## Work function and density of states near the Fermi level in a set of films with (111) faces that contain silicon

The table lists the work function and density of states near the Fermi level of 8 films with (111) faces that contain silicon, calculated with PBE in CP2K 2026.2.

```
crystal,crystal structure,film,work function (eV),DOS within 0.2 eV of the Fermi level (states/eV per atom)
Ni3Pt2Si4(111),–,"9 Å, Pt at the surface",4.93,0.4
Ni3Cu2Si4(111),–,"9 Å, Cu at the surface",4.11,0.4
TiCo2Si3(111),–,"12 Å, Ti at the surface",2.70,0.8
NiSi2(111),–,"12 Å, Si at the surface",4.46,0.3
Co2CuSi3(111),–,"12 Å, Cu at the surface",4.42,0.5
Ni2CuSi3(111),–,"12 Å, Cu at the surface",4.05,0.4
CoSi2(111),fluorite,12.4 Å,5.03,0.5
FeSi2(111),fluorite,15.6 Å,4.97,0.9
```

No clear connection between the density of states near the Fermi level and the work function can be seen in this table. CoSi2(111) has the largest work function in the table, 5.03 eV, and TiCo2Si3(111) has the smallest, 2.70 eV.